# Computed volume per atom, density and Fermi velocity for crystals of space group Cmcm that contain silicon

The table lists the volume per atom, density and Fermi velocity of 7 crystals of space group Cmcm that contain silicon, calculated with r2SCAN in VASP. The mean atomic mass was obtained from the formula of each crystal, not calculated.

| crystal | volume per atom (Å³) | density (g/cm³) | mean Fermi velocity (×10⁵ m/s) | mean atomic mass (u) |
|---|---|---|---|---|
| MgSi | 18.5 | 2.4 | 7.41 | 26.20 |
| HfSi | 16.8 | 10.2 | 5.54 | 103.29 |
| ZrSi | 17.6 | 5.6 | 5.07 | 59.65 |
| ScSi | 18.1 | 3.3 | 4.59 | 36.52 |
| CaSi | 23.8 | 2.4 | 3.57 | 34.08 |
| TiSi | 14.8 | 4.3 | 3.42 | 37.98 |
| BaSi | 31.9 | 4.3 | 3.22 | 82.71 |

A higher density mostly goes with a higher mean atomic mass, though not in every case. The trend does not hold for ZrSi and BaSi, among others: ZrSi has the higher density of the two (5.6 g/cm³ against 4.3 g/cm³) but a lower mean atomic mass (59.65 u against 82.71 u). The atoms in BaSi take up more room than those in ZrSi, at 31.9 Å³ per atom against 17.6 Å³. That is why BaSi is the less dense crystal despite its heavier atoms.